## Table of shear modulus, band gap, maximum zone-centre phonon frequency without LO shift and bulk modulus for crystals of space group Fm-3m

The table holds calculated shear modulus, band gap, maximum zone-centre phonon frequency without LO shift and bulk modulus. It covers 6 crystals of space group Fm-3m. The calculations used PBEsol in CP2K 2026.2.

| crystal | shear modulus (GPa) | band gap (eV) | max. phonon at Γ, no LO shift (cm⁻¹) | bulk modulus (GPa) |
|---|---|---|---|---|
| Sr3Ga | 5.9 | 0.0 | 116.93 | 17 |
| Ca3Ga | 12.2 | 0.0 | 190.54 | 25 |
| Ba2TiRuO6 | 107.5 | 0.0 | 710.28 | 182 |
| Ba2ZrNbO6 | 95.4 | 0.0 | 742.25 | 171 |
| Ba2TaGaO6 | 91.9 | 4.0 | 767.84 | 166 |
| KLaTi2O6 | 115.8 | 1.7 | 847.48 | 194 |

There is a positive tendency. Where the maximum zone-centre phonon frequency without LO shift is higher, the band gap is mostly larger too. Not every pair fits. For KLaTi2O6 the maximum zone-centre phonon frequency without LO shift is 847.48 cm⁻¹ and the band gap is 1.7 eV. For Ba2TaGaO6 they are 767.84 cm⁻¹ and 4.0 eV. The band gap of KLaTi2O6 is smaller, although its maximum zone-centre phonon frequency without LO shift is higher.